For 11 platinum-doped crystals that contain nickel, the change in volume per atom and substitution energy were computed with r2SCAN in VASP 6.6.1, and the results appear in the table.

| crystal | crystal structure | defect | change in volume (%) | substitution energy (eV) |
|---|---|---|---|---|
| Ba6Ni5O15 | R32 | Pt-doped, cell of 26 atoms | 2.62 | 0.74 |
| AlNi | CsCl type | Pt-doped, cell of 32 atoms | 0.78 | 0.69 |
| CoNiSi4 | P4/mmm | Pt-doped, cell of 24 atoms | 2.93 | 0.19 |
| Ni3Si | Cu3Au type | Pt-doped, cell of 32 atoms | 1.91 | 0.13 |
| NiRuGe2 | Pmn2_1 | Pt-doped, cell of 32 atoms | 1.15 | 0.01 |
| HfNi2Si2 | I4/mmm | Pt-doped, cell of 25 atoms | 1.97 | -0.05 |
| TiNiSi4 | P4/mmm | Pt-doped, cell of 24 atoms | 2.44 | -0.06 |
| CoNiPdSi6 | P3m1 | Pt-doped, cell of 36 atoms | 1.84 | -0.22 |
| Al5Ni2 | P6_3/mmc | Pt-doped, cell of 28 atoms | 2.57 | -0.75 |
| Ta2Ni | I4/mcm | Pt-doped, cell of 24 atoms | 1.75 | -0.76 |
| Al6CoNi | P-6m2 | Pt-doped, cell of 32 atoms | 1.57 | -0.94 |

The highest substitution energy belonged to Pt-doped Ba6Ni5O15 (0.74 eV), the lowest to Pt-doped Al6CoNi (-0.94 eV). No clear link between the change in volume per atom and the substitution energy emerged from these values. Although the change in volume per atom of Pt-doped Ba6Ni5O15 (2.62 %) was close to that of Pt-doped Al5Ni2 (2.57 %), their substitution energies differed markedly, at 0.74 eV and -0.75 eV.